**Density, density of states near the Fermi level, Fermi velocity and mean nearest-neighbour distance of crystals of two elements**

Let's look at 15 crystals of two elements. We use the unnamed code with PBEsol+SOC to calculate their density, density of states near the Fermi level, Fermi velocity and mean nearest-neighbour distance, and the table sums them up.

| crystal | density (g/cm³) | DOS within 0.2 eV of the Fermi level (states/eV per atom) | mean Fermi velocity (×10⁵ m/s) | mean nearest-neighbour distance (Å) |
|---|---|---|---|---|
| ThSn (CsCl type) | 10.43 | 1.515 | 3.1 | 3.3103 |
| TaAl3 (I4/mmm) | 6.98 | 0.165 | 3.1 | 2.7074 |
| ZnTe (rock salt) | 7.06 | 0.522 | 6.1 | 2.8316 |
| HgTe (rock salt) | 10.13 | 0.545 | 8.3 | 2.9961 |
| InGe (I-4m2) | 7.05 | 0.487 | 10.5 | 2.8208 |
| TlBi (CsCl type) | 11.38 | 0.625 | 8.4 | 3.3959 |
| ThSb (CsCl type) | 10.65 | 1.000 | 3.8 | 3.2967 |
| SiGe (I-4m2) | 5.03 | 0.359 | 13.2 | 2.5524 |
| ThBi (CsCl type) | 12.54 | 1.136 | 3.4 | 3.3598 |
| GaGe (I-4m2) | 6.52 | 0.444 | 11.6 | 2.6439 |
| LaHg (CsCl type) | 10.05 | 1.361 | 3.3 | 3.3153 |
| GeSn (I-4m2) | 7.03 | 0.426 | 12.3 | 2.8218 |
| ThAs (CsCl type) | 10.91 | 0.819 | 4.5 | 3.1191 |
| PtGe (I-4m2) | 13.31 | 0.486 | 7.2 | 2.5502 |
| ThP (CsCl type) | 10.13 | 0.747 | 5.0 | 3.0367 |

The table shows a clear tendency. Crystals whose mean nearest-neighbour distance is larger mostly have a density of states near the Fermi level that is higher too. Not every pair follows it. TaAl3 has a mean nearest-neighbour distance of 2.7074 Å and PtGe one of 2.5502 Å, but the density of states near the Fermi level of TaAl3 is 0.165 states/eV per atom, which is lower than the 0.486 states/eV per atom of PtGe.

TlBi has the largest mean nearest-neighbour distance in the table, 3.3959 Å, and PtGe has the smallest, 2.5502 Å. The mean nearest-neighbour distance increases all the way along this series, where only one element moves down its group: ThP 3.0367 Å, ThAs 3.1191 Å, ThSb 3.2967 Å, ThBi 3.3598 Å.